### Band gaps for crystals of space group C2/m that contain oxygen

We calculated the band gaps for 7 crystals of space group C2/m that contain oxygen with DD-RSH-CAM in the unnamed code, and the results are listed below. Keep in mind that the structures were first relaxed with r2SCAN, and only then were the values calculated with another method. The mean atomic mass is worked out from the formula, not from the calculations.

| crystal | band gap (eV) | mean atomic mass (u) |
|---|---|---|
| Ba2TaBiO6 | 4.23 | 76.06 |
| Sr2Sb2S3O2 | 1.75 | 60.77 |
| LuNbO4 | 6.36 | 55.31 |
| NbInO4 | 6.48 | 45.29 |
| NbGaO4 | 6.55 | 37.77 |
| Sc2Ge2O7 | 8.12 | 31.56 |
| NbAlO4 | 6.69 | 30.65 |

Of all the crystals in the table, Sc2Ge2O7 has the largest band gap, 8.12 eV, and Sr2Sb2S3O2 has the smallest, 1.75 eV. The mean atomic mass and the band gap tend to move in opposite directions: where the mean atomic mass is higher, the band gap is mostly smaller. The trend is not followed by Ba2TaBiO6 and Sr2Sb2S3O2. The mean atomic mass of Ba2TaBiO6 is higher (76.06 u, against 60.77 u for Sr2Sb2S3O2), while the band gap of Ba2TaBiO6, at 4.23 eV, is larger than the 1.75 eV of Sr2Sb2S3O2. The crystals that contain niobium, 4 in all, have a mean band gap of 6.52 eV, while the other crystals have a mean of 4.70 eV.